Crystals that contain antimony: minimum optical phonon frequency, volume per atom and maximum zone-centre phonon frequency without LO shift

This table holds calculated minimum optical phonon frequency, volume per atom and maximum zone-centre phonon frequency without LO shift for 8 crystals that contain antimony. The method was MACE-MPA-0+D3(BJ), and the program was MACE.

```
crystal            min. optical phonon at Γ (cm⁻¹)  volume per atom (Å³)  max. phonon at Γ, no LO shift (cm⁻¹)
Ba4Sb2O (I4/mmm)                               −54                 35.79                                183.16
BiSb3Te3Se3 (R3m)                               22                 29.35                                185.55
Sb2SeSI2 (Pmc2_1)                               23                 30.96                                285.33
Bi2Sb4Te9 (Cm)                                  40                 32.37                                171.19
BiSbTe2Se (C2/m)                                42                 31.12                                173.97
InSbTeSe2 (R3m)                                 43                 27.50                                196.15
Al4SbP3 (P-43m)                                 97                 21.97                                400.87
B2SbAs (P-4m2)                                 129                 15.63                                512.93
```

Of all entries, Ba4Sb2O shows the largest volume per atom, 35.79 Å³. At the other end is B2SbAs, with 15.63 Å³. A higher maximum zone-centre phonon frequency without LO shift usually goes with a smaller volume per atom in this table. Not all pairs follow the trend. Ba4Sb2O has a higher maximum zone-centre phonon frequency without LO shift than Bi2Sb4Te9 (183.16 cm⁻¹ vs. 171.19 cm⁻¹). Its volume per atom is larger, though: 35.79 Å³ vs. 32.37 Å³. Negative entries in the table are imaginary frequencies. Such a mode shows that the structure is not stable as given.